**Electron affinity and band gap of films that contain selenium**

The electron affinity and band gap of 11 films that contain selenium were computed with rSCAN in VASP 6.6.1. The table collects the results. Structural relaxation had been done with PBE before these calculations.

| crystal | crystal structure | film | electron affinity (eV) | band gap (eV) |
|---|---|---|---|---|
| Na2Se(110) | antifluorite | 19.4 Å | 2.51 | 2.363 |
| MgHg2Te2Se(100) | I-4m2 | 6.9 Å | 4.43 | 1.034 |
| RuTeSe(100) | Pmn2_1 | 9.9 Å | 4.93 | 0.174 |
| Mg5Se2S3(11-20) | R3m | 4.1 Å | 3.13 | 3.386 |
| Sb2Te2Se(010) | Pm | 14.7 Å | 4.61 | 0.483 |
| Pb5SeS4(010) | C2/m | 4.3 Å | 3.07 | 2.003 |
| PbSe(110) | rock salt | 17.6 Å | 3.84 | 1.051 |
| Pb5Se4S(100) | Immm | 8.7 Å | 3.65 | 1.368 |
| BeSe(11-20) | wurtzite | 7.3 Å | 2.86 | 3.691 |
| ZrHfSeO3(010) | – | 10 Å, Se at the surface | 4.63 | 2.201 |
| BaPbSeS(11-20) | R3m | 9.0 Å | 2.12 | 2.204 |

The electron affinity tends to be smaller in crystals whose band gap is larger. An exception is ZrHfSeO3(010). Its band gap is larger than that of PbSe(110) (2.201 eV against 1.051 eV), but its electron affinity is larger: 4.63 eV against 3.84 eV.